**The Young's modulus and volume per atom of crystals of four elements**

For 8 crystals of four elements, the Young's modulus and volume per atom were calculated with SevenNet-l3i5 using SevenNet, and the results are collected in the following table.

```
crystal      structure  Young's modulus (GPa)  volume per atom (Å³)
HfNbCN          P4/mmm                  351.9                 11.58
YSc4GaN6            C2                  285.8                 11.90
TaWMoP3          P-6m2                  256.0                 15.12
Ba2ZrTiO6        Fm-3m                  229.2                 14.20
SrHf2PbO6        Fm-3m                  227.0                 14.29
Pb2Sb3AsO12       P312                  111.2                 14.77
Th2AsPTe2        P-4m2                   63.1                 27.03
NaNdMgHg         F-43m                   11.3                 27.14
```

The Young's modulus and the volume per atom broadly move in opposite directions. Where the Young's modulus is higher, the volume per atom is usually smaller. The trend does not hold for every pair. For TaWMoP3 the Young's modulus is 256.0 GPa, higher than the 227.0 GPa of SrHf2PbO6, but the volume per atom of TaWMoP3 is 15.12 Å³, which is larger than the 14.29 Å³ found for SrHf2PbO6. Of the crystals listed, NaNdMgHg has the largest volume per atom (27.14 Å³), while the smallest volume per atom belongs to HfNbCN (11.58 Å³).